**Ionisation energy, mean nearest-neighbour distance, band gap and electron affinity for a set of sheets that contain antimony**

Listed below are 9 sheets that contain antimony. For each, the ionisation energy, mean nearest-neighbour distance, band gap and electron affinity were obtained by calculation with PBEsol in VASP 6.6.1.

| crystal | ionisation energy (eV) | mean nearest-neighbour distance (Å) | band gap (eV) | electron affinity (eV) |
|---|---|---|---|---|
| LiSbTeSe | 4.50 | 2.6941 | 0.2 | 4.3 |
| ZnBiSbTe4 | 4.79 | 2.9357 | 0.4 | 4.4 |
| BiSb3Te2Se2S2 | 5.18 | 2.7431 | 0.6 | 4.6 |
| ScSb3Te3Se3 | 5.19 | 2.7948 | 0.7 | 4.5 |
| In2Sb6Te5Se6S | 5.36 | 2.8046 | 0.5 | 4.9 |
| Bi3SbTeSe5 | 5.70 | 2.8623 | 0.7 | 5.0 |
| SbI3 | 6.09 | 3.0123 | 2.2 | 3.9 |
| YSbS3 | 6.18 | 2.6010 | 1.8 | 4.4 |
| SbPO4 | 6.70 | 1.6210 | 4.4 | 2.3 |

Crystals with a higher ionisation energy tend to have a larger band gap as well. A counterexample is provided by In2Sb6Te5Se6S and BiSb3Te2Se2S2. The ionisation energy is 5.36 eV for In2Sb6Te5Se6S and 5.18 eV for BiSb3Te2Se2S2, so that of In2Sb6Te5Se6S is higher. The band gap is 0.5 eV for In2Sb6Te5Se6S and 0.6 eV for BiSb3Te2Se2S2, so that of In2Sb6Te5Se6S is smaller.

The mean band gap is 0.5 eV over the 6 crystals that contain tellurium and 2.8 eV over the remaining ones. Of all crystals listed, SbPO4 has the largest band gap (4.4 eV) and LiSbTeSe the smallest (0.2 eV).